## Computed work function and surface energy in films that contain palladium

Calculations with PBE, performed in Quantum ESPRESSO 7.5, provide the work function and surface energy of the 11 films that contain palladium gathered in the following table.

\begin{tabular}{lrrrr}
\hline
crystal & crystal structure & film & work function (eV) & surface energy (J/m²) \\
\hline
PdPtSi(110) & half-Heusler & 8.1 Å & 4.977 & 1.3 \\
FeCoPd(100) & I4mm & 7.2 Å & 4.227 & 1.9 \\
TiPdSi2(100) & Pmn2\_1 & 3.9 Å & 4.459 & 1.2 \\
In3Pd2(0001) & P-3m1 & 5.6 Å & 4.254 & 0.8 \\
HfPdSi(001) & Pnma & 7.6 Å & 3.894 & 2.3 \\
FePd(11-20) & R-3m & 5.4 Å & 4.408 & 1.6 \\
PdSb2(001) & Pa-3 & 9.8 Å & 4.385 & 0.5 \\
Cu5Pd(100) & C2/m & 19.0 Å & 4.754 & 1.4 \\
NiPdGe(010) & Amm2 & 5.5 Å & 4.609 & 1.5 \\
NiPdGe2(100) & Pmn2\_1 & 5.3 Å & 4.378 & 1.1 \\
Cu2PdPt(010) & C2/m & 8.2 Å & 4.793 & 1.7 \\
\hline
\end{tabular}

Of all entries, PdPtSi(110) shows the largest work function and HfPdSi(001) the smallest. For these crystals, the surface energy and the work function appear to vary independently of one another.